Crystals that contain boron: band gap on the k-point mesh, net spin moment per atom and formation energy

For this table we took 9 crystals that contain boron and ran PBE+U calculations in VASP to get their band gap on the k-point mesh, net spin moment per atom and formation energy. A gap below 0.1 eV counts as zero.

| crystal | structure | gap on the k-point mesh (eV) | net moment per atom (μB) | formation energy (eV/atom) |
|---|---|---|---|---|
| Eu3VB7 | Cmcm | 0.00 | 1.901 | -0.09 |
| Eu3Pd7BC | P6_3/mmc | 0.00 | 1.769 | -0.42 |
| Fe2B2O5 | P-1 | 3.28 | 0.444 | -2.29 |
| BaMnB2O6 | R-3c | 1.59 | 0.300 | -2.71 |
| Fe3Co3B4O12 | R3 | 2.84 | 0.136 | -2.06 |
| AlNi3B6O15 | R3 | 0.41 | 0.120 | -2.31 |
| EuCo12B6 | R-3m | 0.00 | 0.025 | -0.29 |
| Fe4B3SbO10 | Cm | 3.00 | 0.000 | -2.08 |
| Gd2PtB10 | Pbam | 0.00 | 0.000 | -0.51 |

When we lined up formation energy against band gap on the k-point mesh, the crystals with a higher formation energy mostly had a smaller band gap on the k-point mesh, though not in every case. Take Fe2B2O5 and BaMnB2O6. Fe2B2O5 had a higher formation energy (-2.29 eV/atom vs. -2.71 eV/atom) but a larger band gap on the k-point mesh (3.28 eV vs. 1.59 eV), which went against the trend. Fe2B2O5 had a formation energy of -2.29 eV/atom and AlNi3B6O15 one of -2.31 eV/atom, nearly equal, yet the band gap on the k-point mesh of Fe2B2O5 was 3.28 eV and that of AlNi3B6O15 was 0.41 eV. Among the 3 crystals that contain iron, the average band gap on the k-point mesh was 3.04 eV, against 0.33 eV among all the others.